# Results for crystals of two elements: elastic constant C44 and density

This table contains elastic constant C44 and density of 10 crystals of two elements. The values come from r2SCAN+rVV10 calculations run in the unnamed plane-wave code.

| crystal | C44 (GPa) | density (g/cm³) |
|---|---|---|
| MoB2 (P6_3/mmc) | 235 | 7.2 |
| Ge3Pb (P-4m2) | 39 | 6.6 |
| GeTe (R3m) | 34 | 6.1 |
| SiGe (zinc blende) | 77 | 4.0 |
| VB2 (P6_3/mmc) | 253 | 4.9 |
| SnTe (rock salt) | 18 | 6.5 |
| PbCl2 (P3m1) | 10 | 5.1 |
| MnCl2 (R-3m) | 6 | 3.1 |
| Mg3Al (Cu3Au type) | 32 | 2.0 |
| LuMg3 (Cu3Au type) | 46 | 4.3 |

Within this set, elastic constant C44 does not follow density in any clear way. The highest density in the table belongs to MoB2 (7.2 g/cm³), the lowest to Mg3Al (2.0 g/cm³).